Films that contain tungsten: calculated density of states near the Fermi level and work function

We report the density of states near the Fermi level and work function of 12 films that contain tungsten. Every value results from a calculation with r2SCAN in GPAW 26.7.0. Before computing these values, we optimize the structures with PBEsol.

| crystal | crystal structure | film | DOS within 0.2 eV of the Fermi level (states/eV per atom) | work function (eV) |
|---|---|---|---|---|
| WSi2(001) | I4/mmm | 11.7 Å | 0.342 | 4.6 |
| TaWSi4(100) | C2/m | 16.0 Å | 0.383 | 4.3 |
| WMoSi4(100) | Cmmm | 9.0 Å | 0.405 | 4.2 |
| CrWP4(100) | – | 7 Å, W at the surface | 0.496 | 4.6 |
| AgW2(110) | – | 13 Å, Ag at the surface | 0.596 | 4.5 |
| ZrVWC2(11-20) | R3m | 9.3 Å | 0.599 | 3.5 |
| W3Si4As2(001) | – | 12 Å, As at the surface | 0.640 | 5.0 |
| VW2(001) | – | 13 Å, W at the surface | 0.657 | 4.8 |
| Nb2WMo2(110) | C2/m | 8.5 Å | 0.763 | 4.2 |
| WMo3(010) | Immm | 8.9 Å | 0.807 | 4.7 |
| Nb2W4Mo3(001) | – | 14 Å, Nb at the surface | 0.870 | 3.9 |
| Ta3NbW(100) | – | 7 Å, Nb at the surface | 0.927 | 3.9 |

Across the table, the density of states near the Fermi level gives no clear indication of the work function.